Each row is one of 9 crystals that contain niobium, with its Debye temperature and bulk modulus as calculated with PET-OMat-S in UPET.

| crystal | structure | elastic Debye temperature (K) | bulk modulus (GPa) |
|---|---|---|---|
| ScNbSi2 | Amm2 | 369.8 | 110.5 |
| ZrHfNbNiSi4 | Pm | 397.4 | 147.5 |
| NbWC | P3m1 | 445.1 | 250.9 |
| Ti2NbVO8 | C222 | 469.1 | 169.7 |
| Ta2Nb3P5 | P-6m2 | 498.6 | 190.6 |
| TaNbVC3 | C2/m | 659.1 | 289.9 |
| TiTaNbC3 | I4mm | 660.2 | 281.3 |
| NbV3O8 | P2/m | 664.0 | 188.4 |
| NbCrMo2N4 | P2/m | 741.0 | 302.1 |

- Most of the time, the crystal with the higher Debye temperature is also the one with the higher bulk modulus.
- Not every pair fits. With 664.0 K, NbV3O8 has a higher Debye temperature than NbWC (445.1 K), and still its bulk modulus of 188.4 GPa is lower than that of NbWC, 250.9 GPa.
- Now TiTaNbC3 and NbV3O8 are almost equal in Debye temperature, 660.2 K and 664.0 K, yet their bulk modulus differs clearly, 281.3 GPa against 188.4 GPa.
- Of all the crystals here, NbCrMo2N4 gives the highest Debye temperature, 741.0 K, and ScNbSi2 the lowest Debye temperature, 369.8 K.